Calculations with PBEsol in VASP 6.6.1 gave the maximum shift of a host atom and maximum gap near the Fermi level of the 10 sodium vacancies listed here.

\begin{tabular}{lrrrr}
\hline
crystal & crystal structure & defect & max. shift of a host atom (Å) & max. gap near the Fermi level (eV) \\
\hline
Na2Ti3Cl8 & R3m & Na vacancy (site 1 of 2), cell of 25 atoms & 0.046 & 0.30 \\
NaI & rock salt & Na vacancy, cell of 31 atoms & 0.051 & 3.64 \\
NaTaN2 & R-3m & Na vacancy, cell of 27 atoms & 0.066 & 1.44 \\
NaH & rock salt & Na vacancy, cell of 31 atoms & 0.166 & 3.47 \\
Na2ZnBr4 & Pnma & Na vacancy (site 2 of 2), cell of 27 atoms & 0.201 & 3.75 \\
Na2PS3 & C2/m & Na vacancy (site 2 of 2), cell of 35 atoms & 0.254 & 2.81 \\
Na2S & Pnma & Na vacancy (3-fold site), cell of 23 atoms & 0.262 & 2.29 \\
Na3Sb & P6\_3/mmc & Na vacancy (11-fold site), cell of 23 atoms & 0.323 & 0.51 \\
Na6AsPS8 & P-4 & Na vacancy (site 3 of 4), cell of 31 atoms & 0.391 & 1.67 \\
Cs2NaAsO4 & P2\_1/m & Na vacancy, cell of 31 atoms & 0.466 & 3.80 \\
\hline
\end{tabular}

The maximum shift of a host atom of a crystal here gave no useful indication of its maximum gap near the Fermi level. The Na vacancy in Cs2NaAsO4 showed the largest maximum gap near the Fermi level in the table (3.80 eV), while the smallest maximum gap near the Fermi level, 0.30 eV, was found for the Na vacancy in Na2Ti3Cl8.